The table lists density of states near the Fermi level, electron–phonon coupling constant, electron mean free path at 300 K and phonon-limited resistivity at 300 K for 15 crystals that contain ruthenium, calculated with r2SCAN in the unnamed plane-wave code.

| crystal | DOS within 0.2 eV of the Fermi level (states/eV per atom) | electron–phonon coupling λ | electron mean free path at 300 K (nm) | resistivity from phonons at 300 K (μΩ cm) |
|---|---|---|---|---|
| Al3Co2Ru (P4/mmm) | 0.33 | 0.17 | 32.2 | 6 |
| AlGaRu2 (P4/mmm) | 0.80 | 0.39 | 7.4 | 9 |
| IrRu3 (P6_3/mmc) | 0.84 | 0.43 | 7.8 | 7 |
| Sc3Al3Ga2Ru (P-62m) | 0.48 | 0.27 | 7.9 | 26 |
| Ti3Ru2Mo (P4/mmm) | 0.66 | 0.43 | 8.2 | 14 |
| Nb3Ru (Fm-3m) | 0.57 | 0.30 | 11.4 | 10 |
| Ir3Ru3W2 (P-6m2) | 0.44 | 0.24 | 14.8 | 11 |
| V5Ru (Cmmm) | 0.97 | 0.58 | 4.8 | 16 |
| LaRu2Ge2 (I4/mmm) | 0.41 | 0.25 | 9.4 | 19 |
| RhRu3 (P-6m2) | 0.81 | 0.43 | 7.3 | 9 |
| Al3NiCuRu (P3m1) | 0.50 | 0.52 | 7.8 | 17 |
| AlRu (WC type) | 0.46 | 0.32 | 18.5 | 4 |
| CoRu2 (P-62m) | 1.16 | 0.53 | 3.5 | 28 |
| Ti5Ru3 (P4/mmm) | 0.68 | 0.31 | 7.6 | 20 |
| GaRu (CsCl type) | 0.85 | 0.51 | 5.9 | 11 |

CoRu2 has the highest density of states near the Fermi level, 1.16 states/eV per atom. Al3Co2Ru has the lowest, 0.33 states/eV per atom. In most pairs of crystals, the one with the longer electron mean free path at 300 K has the lower density of states near the Fermi level. Compare IrRu3 and AlGaRu2: electron mean free path at 300 K is 7.8 nm and 7.4 nm, density of states near the Fermi level is 0.84 states/eV per atom and 0.80 states/eV per atom. So IrRu3 has the longer electron mean free path at 300 K but the higher density of states near the Fermi level. Comparing Ti3Ru2Mo with Al3NiCuRu gives a further exception. With 8.2 nm, the electron mean free path at 300 K of Ti3Ru2Mo is longer than the 7.8 nm of Al3NiCuRu, but the density of states near the Fermi level of Ti3Ru2Mo is higher: 0.66 states/eV per atom versus 0.50 states/eV per atom. IrRu3 and Sc3Al3Ga2Ru have nearly the same electron mean free path at 300 K (7.8 nm, 7.9 nm) but clearly different density of states near the Fermi level (0.84 states/eV per atom, 0.48 states/eV per atom). Mean density of states near the Fermi level: 0.51 states/eV per atom for the 5 crystals that contain aluminium, 0.74 states/eV per atom for the rest.